For 17 films that contain copper, we calculated the work function, surface energy and mean nearest-neighbour distance with PBEsol, using GPAW. The results are collected in the table below.

| crystal | crystal structure | film | work function (eV) | surface energy (J/m²) | mean nearest-neighbour distance (Å) |
|---|---|---|---|---|---|
| Ta3Cu(111) | Cu3Au type | 7.0 Å | 4.734 | 2.52 | 2.776 |
| ZrCuSi2(100) | P4/nmm | 7.4 Å | 4.386 | 2.13 | 2.452 |
| CoCu(10-10) | NiAs type | 6.4 Å | 4.897 | 2.06 | 2.407 |
| Zr2Cu(110) | I4/mmm | 11.3 Å | 3.901 | 1.91 | 2.744 |
| MgAl2Cu(001) | Cmcm | 7.0 Å | 3.981 | 1.56 | 2.483 |
| Al4CuRu(100) | P2_1/m | 4.1 Å | 4.492 | 1.56 | 2.444 |
| CuAu(100) | Pmmn | 8.4 Å | 4.835 | 1.49 | 2.550 |
| AlCuAg2(010) | Cm | 5.9 Å | 4.356 | 1.35 | 2.521 |
| Al5Cu3Ag2(010) | C2/m | 8.3 Å | 4.717 | 1.31 | 2.508 |
| AlCuAg(11-20) | P3m1 | 7.0 Å | 4.259 | 1.21 | 2.529 |
| CuPdSn2(010) | Pnnm | 10.6 Å | 4.369 | 1.07 | 2.635 |
| SrNiCuAs2(100) | I-4m2 | 6.2 Å | 3.752 | 1.04 | 2.495 |
| CrCuS2(11-20) | R3m | 5.2 Å | 4.989 | 0.78 | 2.238 |
| CuS(0001) | P6_3/mmc | 5.4 Å | 4.614 | 0.77 | 2.180 |
| HfCu2P2(0001) | P-3m1 | 12.2 Å | 4.561 | 0.77 | 2.318 |
| Ca2Cu(010) | Pnma | 6.2 Å | 3.042 | 0.70 | 2.765 |
| CuAuSn2(010) | Pnnm | 3.6 Å | 4.417 | 0.66 | 2.626 |

The surface energy does not follow the work function in any clear way in this set. At the top of the range in surface energy sits Ta3Cu(111) with 2.52 J/m², and at the bottom CuAuSn2(010) with 0.66 J/m². Although the work function of ZrCuSi2(100) (4.386 eV) is close to that of AlCuAg2(010) (4.356 eV), their surface energy differs clearly, 2.13 J/m² for ZrCuSi2(100) and 1.35 J/m² for AlCuAg2(010).